**Volume per atom and formation energy for crystals of space group P-3m1**

Calculated values of volume per atom and formation energy are reported here for 7 crystals of space group P-3m1. They were obtained with VASP at the revPBE level. The mean atomic mass is fixed by the chemical formula and is therefore not a result of the calculations.

| crystal | volume per atom (Å³) | mean atomic mass (u) | formation energy (eV/atom) |
|---|---|---|---|
| SiGe | 22.449 | 50 | 0.0411 |
| Cd2PbSe2S | 25.287 | 104 | -0.4586 |
| Mg2PbSe2S | 23.276 | 74 | -0.9614 |
| Ba3MgNb2O9 | 14.369 | 51 | -2.7682 |
| MgNb2Pb3O9 | 13.842 | 65 | -1.9712 |
| Sr3MgNb2O9 | 13.425 | 41 | -2.7934 |
| Zn2PbSe2S | 22.109 | 88 | -0.3783 |

The volume per atom and the formation energy are positively correlated in this set, in that a larger volume per atom usually goes together with a higher formation energy. Cd2PbSe2S and SiGe depart from this trend: Cd2PbSe2S has the larger volume per atom (25.287 Å³ against 22.449 Å³), yet its formation energy is lower (-0.4586 eV/atom against 0.0411 eV/atom). Another such case involves Mg2PbSe2S and Zn2PbSe2S. Here Mg2PbSe2S has the larger volume per atom (23.276 Å³ versus 22.109 Å³), whereas its formation energy (-0.9614 eV/atom) is lower than that of Zn2PbSe2S (-0.3783 eV/atom). The values of volume per atom span the interval between 13.425 Å³, for Sr3MgNb2O9, and 25.287 Å³, for Cd2PbSe2S.